### Crystals that contain magnesium: calculated density of states near the Fermi level, density and band gap

We calculated the density of states near the Fermi level, density and band gap of 10 crystals that contain magnesium with PBEsol in Quantum ESPRESSO. The results are collected in the table. The mean atomic mass is derived from the composition and does not depend on the calculations. With PBEsol, calculated band gaps tend to fall below the measured values. Not all of these crystals are necessarily accessible in practice. The calculations do not address this, and some structures are purely hypothetical.

```json
[
  {"crystal": "MgPbAs2", "structure": "P3m1", "mean atomic mass (u)": 95.34, "DOS within 0.2 eV of the Fermi level (states/eV per atom)": 0.13, "density (g/cm³)": 5.487, "band gap (eV)": 0.000},
  {"crystal": "MgHg2AsP", "structure": "P3m1", "mean atomic mass (u)": 106.28, "DOS within 0.2 eV of the Fermi level (states/eV per atom)": 0.26, "density (g/cm³)": 8.250, "band gap (eV)": 0.000},
  {"crystal": "MgAu3", "structure": "Cu3Au type", "mean atomic mass (u)": 153.80, "DOS within 0.2 eV of the Fermi level (states/eV per atom)": 0.32, "density (g/cm³)": 15.122, "band gap (eV)": 0.000},
  {"crystal": "MgCd3", "structure": "Cu3Au type", "mean atomic mass (u)": 90.38, "DOS within 0.2 eV of the Fermi level (states/eV per atom)": 0.37, "density (g/cm³)": 7.269, "band gap (eV)": 0.000},
  {"crystal": "Mg3Ni3P4", "structure": "P-43m", "mean atomic mass (u)": 37.29, "DOS within 0.2 eV of the Fermi level (states/eV per atom)": 0.38, "density (g/cm³)": 3.896, "band gap (eV)": 0.000},
  {"crystal": "Mg3In", "structure": "Cu3Au type", "mean atomic mass (u)": 46.93, "DOS within 0.2 eV of the Fermi level (states/eV per atom)": 0.40, "density (g/cm³)": 3.537, "band gap (eV)": 0.000},
  {"crystal": "MgPtSb", "structure": "half-Heusler", "mean atomic mass (u)": 113.72, "DOS within 0.2 eV of the Fermi level (states/eV per atom)": 0.41, "density (g/cm³)": 9.178, "band gap (eV)": 0.000},
  {"crystal": "MgCdAuSn", "structure": "F-43m", "mean atomic mass (u)": 113.10, "DOS within 0.2 eV of the Fermi level (states/eV per atom)": 0.47, "density (g/cm³)": 9.122, "band gap (eV)": 0.000},
  {"crystal": "MgNiSb", "structure": "half-Heusler", "mean atomic mass (u)": 68.25, "DOS within 0.2 eV of the Fermi level (states/eV per atom)": 0.47, "density (g/cm³)": 6.264, "band gap (eV)": 0.000},
  {"crystal": "Mg2MoC2F", "structure": "P-6m2", "mean atomic mass (u)": 31.26, "DOS within 0.2 eV of the Fermi level (states/eV per atom)": 0.55, "density (g/cm³)": 4.287, "band gap (eV)": 0.000}
]
```

In general, the mean atomic mass is higher where the density is higher. The tendency fails for Mg2MoC2F and Mg3In. Although Mg2MoC2F has the higher density, 4.287 g/cm³ against 3.537 g/cm³, its mean atomic mass of 31.26 u is lower than the 46.93 u of Mg3In.

The volume per atom is 22.036 Å³ for Mg3In and 12.109 Å³ for Mg2MoC2F. This difference explains why Mg3In is the less dense crystal despite its heavier atoms. The density ranges from 3.537 g/cm³ for Mg3In to 15.122 g/cm³ for MgAu3.